**A survey of shear modulus and Poisson's ratio in crystals of space group Pmm2**

Listed below are 11 crystals of space group Pmm2 together with their shear modulus and Poisson's ratio, as calculated with MACE-MPA-0 in MACE.

| crystal | shear modulus (GPa) | Poisson's ratio |
|---|---|---|
| Ti7CoCu8 | 49 | 0.3395 |
| RbLaSeO | 12 | 0.3209 |
| In3As2P | 23 | 0.3240 |
| Fe2CoNi4Pt | 99 | 0.2937 |
| Si2Ge3SnPbC | 10 | 0.3979 |
| HfTi2NbN4 | 117 | 0.3022 |
| KLaHf2O6 | 78 | 0.2703 |
| Al3In3AsP5 | 37 | 0.3046 |
| HfAg5Sn2 | 16 | 0.4058 |
| BaSrHfTiO6 | 84 | 0.2459 |
| TaNb3N4 | 152 | 0.3072 |

In this set, no crystal exceeds HfAg5Sn2 in Poisson's ratio (0.4058), and none falls below BaSrHfTiO6 (0.2459). Crystals with a higher shear modulus mostly show a lower Poisson's ratio, even if a few do not follow this pattern. Compare TaNb3N4 with KLaHf2O6. Although TaNb3N4 has the higher shear modulus (152 GPa versus 78 GPa), its Poisson's ratio of 0.3072 is higher than that of KLaHf2O6, which is 0.2703. Averaged over the 3 crystals that contain oxygen, the Poisson's ratio is 0.2790, compared with 0.3344 for the remaining ones.